The following values of mean nearest-neighbour distance, band gap and formation energy were calculated for 19 crystals of space group P1 that contain selenium with r2SCAN, using VASP. The mean atomic mass in the table is taken from the chemical formula, not from the calculations.

| crystal | mean nearest-neighbour distance (Å) | band gap (eV) | mean atomic mass (u) | formation energy (eV/atom) |
|---|---|---|---|---|
| ZnCd6HgSe8 | 2.5943 | 0.874 | 98 | −0.694 |
| Zn3Cd3Te4SeS | 2.5732 | 0.744 | 96 | −0.604 |
| Zn12Te10SeS | 2.5441 | 1.688 | 90 | −0.608 |
| Cu2HgPbSeS3 | 2.3749 | 0.000 | 89 | −0.286 |
| In2CdSe3S | 2.5484 | 1.546 | 87 | −0.742 |
| ZnCuAgSnSe4 | 2.4711 | 0.190 | 84 | −0.452 |
| Sn4Se5S3 | 2.4703 | 1.873 | 80 | −0.407 |
| MgZnCd2Se4 | 2.5336 | 1.559 | 79 | −0.940 |
| Cd12TeSeS10 | 2.5621 | 1.217 | 78 | −0.761 |
| In2CdSeS3 | 2.5060 | 1.809 | 74 | −0.762 |
| ZnCu2SnSe3S | 2.3636 | 0.198 | 73 | −0.502 |
| AlGa3Te2Se2S2 | 2.3832 | 2.210 | 71 | −0.739 |
| ZrZnCu2Se3S | 2.3622 | 1.091 | 69 | −0.820 |
| Mg2InCuSe4 | 2.4963 | 0.326 | 68 | −0.968 |
| Mg3Zn2Cd5Se4S6 | 2.4584 | 1.825 | 64 | −1.033 |
| Rb4B4Se9S3 | 2.2985 | 2.003 | 60 | −0.716 |
| Al4Cu4TeSe3S4 | 2.3383 | 1.735 | 53 | −0.805 |
| Mg7Zn2CdSe4S6 | 2.4390 | 2.764 | 46 | −1.350 |
| Li4Mg2Sn2SeS7 | 2.4213 | 2.926 | 39 | −1.224 |

At −0.286 eV/atom, the formation energy of Cu2HgPbSeS3 is the highest in the set. That of Mg7Zn2CdSe4S6, −1.350 eV/atom, is the lowest. The formation energy is mostly higher where the mean atomic mass is higher, though not in every case. MgZnCd2Se4 and Rb4B4Se9S3 run against this tendency: MgZnCd2Se4 has the higher mean atomic mass (79 u against 60 u), yet its formation energy is lower (−0.940 eV/atom against −0.716 eV/atom). Sn4Se5S3 and MgZnCd2Se4 have nearly the same mean atomic mass (80 u and 79 u), but their formation energy differs clearly: −0.407 eV/atom against −0.940 eV/atom. The mean formation energy is −1.103 eV/atom among the 5 crystals that contain magnesium and −0.636 eV/atom among the others.